Results for point defects in crystals that contain carbon: maximum gap near the Fermi level and maximum atomic spin moment

This table collects our r2SCAN results for the maximum gap near the Fermi level and maximum atomic spin moment of 9 point defects in crystals that contain carbon. We run all calculations in the unnamed plane-wave code.

| crystal | crystal structure | defect | max. gap near the Fermi level (eV) | max. spin moment of an atom (μB) |
|---|---|---|---|---|
| CaCN2 | R-3m | Cu interstitial, cell of 53 atoms | 2.0 | 0.0 |
| C | – | 3.12% P, sheet | 0.5 | 0.1 |
| CO2 | P3_121 | Al-doped, cell of 54 atoms | 6.9 | 0.1 |
| MgCN2 | R-3m | Se-doped, cell of 64 atoms | 3.3 | 0.2 |
| LiH3C3N3ClO3 | R3m | H vacancy, cell of 27 atoms | 3.1 | 0.4 |
| SiC | R3m | 14.3% Bi | 0.5 | 0.5 |
| CsCSN | Pnma | Ga-doped, cell of 32 atoms | 2.1 | 0.6 |
| ZnCO3 | R-3c | C vacancy, cell of 39 atoms | 2.6 | 1.1 |
| MnCO3 | R-3c | C vacancy, cell of 39 atoms | 1.1 | 4.3 |

We find no clear link between maximum atomic spin moment and maximum gap near the Fermi level here. The mean maximum gap near the Fermi level comes to 3.4 eV for the 4 crystals that contain oxygen and to 1.7 eV for the others.